## Calculated substitution energy and change in volume per atom for gallium-doped crystals that contain germanium

The table below lists the substitution energy and change in volume per atom of 7 gallium-doped crystals that contain germanium. All values were calculated with PBEsol in the unnamed code.

```
crystal	crystal structure	defect	substitution energy (eV)	change in volume (%)
CaNiGe	P4/nmm	Ga-doped, cell of 24 atoms	0.406	0.47
Mg2TiGeO6	R3	Ga-doped, cell of 40 atoms	1.914	0.64
Ti2Si3Ge	P2	Ga-doped, cell of 36 atoms	0.299	0.18
TiSiGe	Fdd2	Ga-doped, cell of 36 atoms	0.367	0.62
Si3Ge4Sn	I2_12_12_1	Ga-doped, cell of 32 atoms	0.040	0.50
Ge9Sn	R3m	Ga-doped, cell of 40 atoms	-0.350	-1.47
GeSn	zinc blende	Ga-doped, cell of 32 atoms	-0.031	-1.49
```

Crystals with a higher substitution energy tended to have a larger change in volume per atom as well. The trend was broken by Ga-doped CaNiGe and Ga-doped TiSiGe: although the substitution energy of Ga-doped CaNiGe (0.406 eV) was higher than that of Ga-doped TiSiGe (0.367 eV), its change in volume per atom (0.47 %) was smaller than that of Ga-doped TiSiGe (0.62 %).

The defects had no charge, and the energies assumed that atoms were exchanged with the pure elements.